# Computed minimum direct gaps of selected crystals of space group P-3m1

Below are the minimum direct gaps of 7 crystals of space group P-3m1. The values are results of evGW0@r2SCAN calculations carried out with VASP. Before the calculations, the structures were relaxed using r2SCAN+D3(BJ). Unlike the other columns, the mean atomic mass is not calculated but taken from the formula.

<table>
<tr><th>crystal</th><th>minimum direct gap (eV)</th><th>mean atomic mass (u)</th></tr>
<tr><td>In2TeSe</td><td>1.105</td><td>109.05</td></tr>
<tr><td>Ga2TeSe</td><td>1.669</td><td>86.50</td></tr>
<tr><td>Al2TeSe</td><td>2.727</td><td>65.13</td></tr>
<tr><td>TiN2O6F2</td><td>3.594</td><td>19.08</td></tr>
<tr><td>TiSb2O6F2</td><td>3.940</td><td>38.67</td></tr>
<tr><td>TiAs2O6F2</td><td>5.392</td><td>30.15</td></tr>
<tr><td>TiP2O6F2</td><td>5.640</td><td>22.16</td></tr>
</table>

The largest minimum direct gap in the table is that of TiP2O6F2, 5.640 eV, and the smallest is that of In2TeSe, 1.105 eV. Crystals with a larger minimum direct gap mostly have a lower mean atomic mass. The trend is broken by TiAs2O6F2 and TiN2O6F2. With 5.392 eV, TiAs2O6F2 has a larger minimum direct gap than TiN2O6F2 with 3.594 eV, but the mean atomic mass of TiAs2O6F2 (30.15 u) is higher than that of TiN2O6F2 (19.08 u). For Al2TeSe 2.727 eV, Ga2TeSe 1.669 eV, In2TeSe 1.105 eV, where only one element changes down its group, the minimum direct gap becomes smaller at every step.